## Table of bulk modulus, Young's modulus and formation energy for crystals that contain germanium

This table covers bulk modulus, Young's modulus and formation energy for 10 crystals that contain germanium. The numbers come from calculations. They were run in MACE with MACE-MPA-0.

| crystal | bulk modulus (GPa) | Young's modulus (GPa) | formation energy (eV/atom) |
|---|---|---|---|
| ZnCu2GeTe4 (Ama2) | 44 | 47.17 | -0.2122 |
| Si2Ge3Pb (C222) | 54 | 60.61 | 0.1685 |
| CaGe2 (R-3m) | 55 | 81.74 | -0.4749 |
| Mg2GeH2O5 (Imm2) | 59 | 57.58 | -2.0758 |
| MgGeAsP (I2_12_12_1) | 64 | 58.64 | -0.2880 |
| ZrTi3Si3Ge (Pm) | 145 | 211.32 | -0.7439 |
| Ti2Ni2SiGe (Pmn2_1) | 161 | 205.62 | -0.7641 |
| GeSiC2 (P4/mmm) | 186 | 329.26 | 0.8984 |
| Pd3Ir3Si2Ge (P-6) | 216 | 184.94 | -0.4940 |
| HfSi2GeO8 (P-1) | 240 | 360.01 | -2.6791 |

The top value of the Young's modulus belongs to HfSi2GeO8: 360.01 GPa. The bottom value belongs to ZnCu2GeTe4: 47.17 GPa. The bulk modulus tends to follow the Young's modulus. Crystals whose Young's modulus is higher mostly have a bulk modulus that is higher.

Not every pair fits. Si2Ge3Pb has the higher Young's modulus, 60.61 GPa compared with 57.58 GPa for Mg2GeH2O5. Its bulk modulus, 54 GPa, is lower than the 59 GPa of Mg2GeH2O5. 6 of the crystals contain silicon. Their mean Young's modulus is 225.29 GPa. For the others it is 61.28 GPa.